Using G0W0@PBEsol in VASP 6.6.1, minimum direct gaps were calculated for 11 crystals of three elements, and the table gives the results. All structures come from an earlier relaxation with PBEsol, a different method. The mean atomic mass is not a result of the calculations but follows directly from the formula.

| crystal | structure | mean atomic mass (u) | minimum direct gap (eV) |
|---|---|---|---|
| Al4SbAs3 | P-43m | 56.81 | 1.2 |
| AlIn3P4 | P-43m | 61.92 | 1.8 |
| TiCoSb | half-Heusler | 76.19 | 2.1 |
| TiPb2O4 | I4/mmm | 75.18 | 2.9 |
| SrTiO3 | P4mm | 36.70 | 3.9 |
| BaLiH3 | cubic perovskite | 29.46 | 4.2 |
| GaAlN2 | R-3m | 31.18 | 4.2 |
| LaScO3 | P3m1 | 46.37 | 5.7 |
| NaPN2 | I-42d | 20.49 | 6.7 |
| SrCa2F6 | I4/mmm | 31.31 | 10.5 |
| NaHF2 | R-3m | 15.50 | 11.6 |

A tendency is clear: where the mean atomic mass is higher, the minimum direct gap is mostly smaller. Against the trend, the minimum direct gap of TiCoSb (2.1 eV) is larger than that of Al4SbAs3 (1.2 eV), even though the mean atomic mass of TiCoSb is higher, 76.19 u against 56.81 u.